Table of outward shift of the neighbours and density of states near the Fermi level for point defects in crystals that contain titanium

I used VASP with LDA to calculate the outward shift of the neighbours and density of states near the Fermi level of 11 point defects in crystals that contain titanium, and the table lists the results.

| crystal | crystal structure | defect | mean outward shift of neighbours (Å) | DOS within 0.4 eV of the Fermi level (states/eV per atom) |
|---|---|---|---|---|
| Ti3NbC4 | R-3m | C vacancy (next to 6 Ti), cell of 31 atoms | 0.083 | 0.278 |
| Ti2CN | R-3m | C vacancy, cell of 31 atoms | 0.069 | 0.328 |
| HfTi2CN2 | P-3m1 | C vacancy, cell of 23 atoms | 0.094 | 0.332 |
| ZrTiN2 | R-3m | Zr-on-Ti antisite, cell of 28 atoms | 0.060 | 0.373 |
| TiNbAl6 | C2/m | Nb-on-Al antisite (next to 8 Al, 3 Nb and 1 Ti), cell of 24 atoms | 0.003 | 0.375 |
| Ti3NbAl2C2 | P3m1 | Al-on-C antisite (next to 3 Nb and 3 Ti), cell of 32 atoms | 0.213 | 0.411 |
| HfTiSi2 | Pmc2_1 | Ti vacancy (site 1 of 2), cell of 31 atoms | -0.070 | 0.421 |
| HfTiW2Si4 | Pmm2 | Ti-on-W antisite (site 1 of 2), cell of 32 atoms | 0.022 | 0.529 |
| Ti4NbIr2Re | R-3m | Ti vacancy (14-fold site), cell of 31 atoms | -0.181 | 0.600 |
| Ti4ZnSnN2 | P-6m2 | N vacancy, cell of 31 atoms | 0.037 | 0.622 |
| SrMg4Ti | P-6m2 | Mg-on-Ti antisite, cell of 36 atoms | 0.230 | 0.942 |

In this table, the density of states near the Fermi level and the outward shift of the neighbours show no clear relation to each other. Among these crystals, the outward shift of the neighbours reaches its maximum of 0.230 Å for the Mg-on-Ti antisite in SrMg4Ti and its minimum of -0.181 Å for the Ti vacancy in Ti4NbIr2Re.